Let's start with the table. It has 8 films that contain copper, and the work function, density of states near the Fermi level and surface energy for each come from calculations with PBEsol in CP2K.

\begin{tabular}{lrrrrr}
\hline
crystal & crystal structure & film & work function (eV) & DOS within 0.2 eV of the Fermi level (states/eV per atom) & surface energy (J/m²) \\
\hline
Al2CoCu(100) & Pmn2\_1 & 4.1 Å & 4.612 & 0.623 & 1.613 \\
NiCuSb2(11-20) & P-3m1 & 4.0 Å & 4.273 & 0.579 & 0.824 \\
LiInCuAu(110) & F-43m & 4.4 Å & 3.910 & 0.539 & 0.893 \\
Zn2NiCu(110) & Pmmm & 10.4 Å & 4.796 & 0.433 & 1.463 \\
Cu2Pt(001) & I4/mmm & 19.6 Å & 4.617 & 0.421 & 1.945 \\
Cu3Sn(100) & Pmmn & 6.4 Å & 4.726 & 0.380 & 0.986 \\
Al2CuPt(100) & P2\_1 & 9.5 Å & 4.648 & 0.372 & 1.902 \\
Al2NiCu(110) & P4/mmm & 8.2 Å & 4.963 & 0.369 & 1.531 \\
\hline
\end{tabular}

Now compare density of states near the Fermi level with work function: crystals with a higher density of states near the Fermi level mostly have a smaller work function. If you compare Al2CoCu(100) with LiInCuAu(110), it goes against the trend. Al2CoCu(100) has the higher density of states near the Fermi level (0.623 states/eV per atom against 0.539 states/eV per atom), and still its work function (4.612 eV) is larger than that of LiInCuAu(110) (3.910 eV).